Longitudinal speed of sound and Debye temperature for a set of crystals that contain selenium

The values of longitudinal speed of sound and Debye temperature below were calculated, not measured. They cover 9 crystals that contain selenium and were obtained with bond-order in LAMMPS 22 Jul 2025.

```
crystal,structure,longitudinal speed of sound (km/s),elastic Debye temperature (K)
CdSe,zinc blende,3.66,198
Cd2TeSe,P-4m2,3.43,191
Cd2TeSe,Pmn2_1,3.40,189
Cd2TeSe,P3m1,3.39,186
Cd2TeSe,R3m,3.39,185
Cd4Te3Se,P-43m,3.31,182
Cd4TeSe3,P-43m,3.31,182
Cd6TeSe5,R3,3.33,180
Cd5Te4Se,R3m,3.25,177
```

On the whole, the longitudinal speed of sound follows the Debye temperature upward. The tendency does not hold for Cd4Te3Se and Cd6TeSe5. Cd4Te3Se has a higher Debye temperature (182 K vs. 180 K). Its longitudinal speed of sound is nonetheless lower (3.31 km/s vs. 3.33 km/s).